## On the formation energy and density of states near the Fermi level of crystals of space group Cmcm

For 13 crystals of space group Cmcm, the table gives the formation energy and density of states near the Fermi level as calculated with PBE in Quantum ESPRESSO. The column of mean atomic mass follows from the chemical formula and was not calculated.

```json
[
  {"crystal": "NiB", "mean atomic mass (u)": 35, "formation energy (eV/atom)": -0.23, "DOS within 0.2 eV of the Fermi level (states/eV per atom)": 0.30},
  {"crystal": "CaCoSO", "mean atomic mass (u)": 37, "formation energy (eV/atom)": -1.39, "DOS within 0.2 eV of the Fermi level (states/eV per atom)": 0.59},
  {"crystal": "SrRuO3", "mean atomic mass (u)": 47, "formation energy (eV/atom)": -1.75, "DOS within 0.2 eV of the Fermi level (states/eV per atom)": 0.62},
  {"crystal": "ZrSi2", "mean atomic mass (u)": 49, "formation energy (eV/atom)": -0.67, "DOS within 0.2 eV of the Fermi level (states/eV per atom)": 0.24},
  {"crystal": "SrCoSO", "mean atomic mass (u)": 49, "formation energy (eV/atom)": -1.45, "DOS within 0.2 eV of the Fermi level (states/eV per atom)": 0.54},
  {"crystal": "TiSi2", "mean atomic mass (u)": 35, "formation energy (eV/atom)": -0.56, "DOS within 0.2 eV of the Fermi level (states/eV per atom)": 0.27},
  {"crystal": "Zn2InN", "mean atomic mass (u)": 65, "formation energy (eV/atom)": 0.21, "DOS within 0.2 eV of the Fermi level (states/eV per atom)": 0.23},
  {"crystal": "NiCu2Sn", "mean atomic mass (u)": 76, "formation energy (eV/atom)": -0.05, "DOS within 0.2 eV of the Fermi level (states/eV per atom)": 0.45},
  {"crystal": "Au2Pd", "mean atomic mass (u)": 167, "formation energy (eV/atom)": -0.09, "DOS within 0.2 eV of the Fermi level (states/eV per atom)": 0.32},
  {"crystal": "Zr3BiN", "mean atomic mass (u)": 99, "formation energy (eV/atom)": -0.92, "DOS within 0.2 eV of the Fermi level (states/eV per atom)": 0.65},
  {"crystal": "BaCoSO", "mean atomic mass (u)": 61, "formation energy (eV/atom)": -1.45, "DOS within 0.2 eV of the Fermi level (states/eV per atom)": 0.51},
  {"crystal": "InCuAu", "mean atomic mass (u)": 125, "formation energy (eV/atom)": -0.05, "DOS within 0.2 eV of the Fermi level (states/eV per atom)": 0.28},
  {"crystal": "SrAg2Hg", "mean atomic mass (u)": 126, "formation energy (eV/atom)": -0.30, "DOS within 0.2 eV of the Fermi level (states/eV per atom)": 0.41}
]
```

On the whole, a higher density of states near the Fermi level goes with a lower formation energy. NiCu2Sn and ZrSi2 go against this tendency: NiCu2Sn has the higher density of states near the Fermi level of the two (0.45 states/eV per atom against 0.24 states/eV per atom), yet its formation energy, -0.05 eV/atom, is higher than that of ZrSi2, -0.67 eV/atom. Taking the 4 crystals that contain oxygen as a group, their mean density of states near the Fermi level is 0.56 states/eV per atom, against 0.35 states/eV per atom for all others. The density of states near the Fermi level ranges from 0.23 states/eV per atom for Zn2InN to 0.65 states/eV per atom for Zr3BiN. The series CaCoSO 0.59 states/eV per atom, SrCoSO 0.54 states/eV per atom, BaCoSO 0.51 states/eV per atom replaces one element by the next one down its group, and each replacement lowers the density of states near the Fermi level.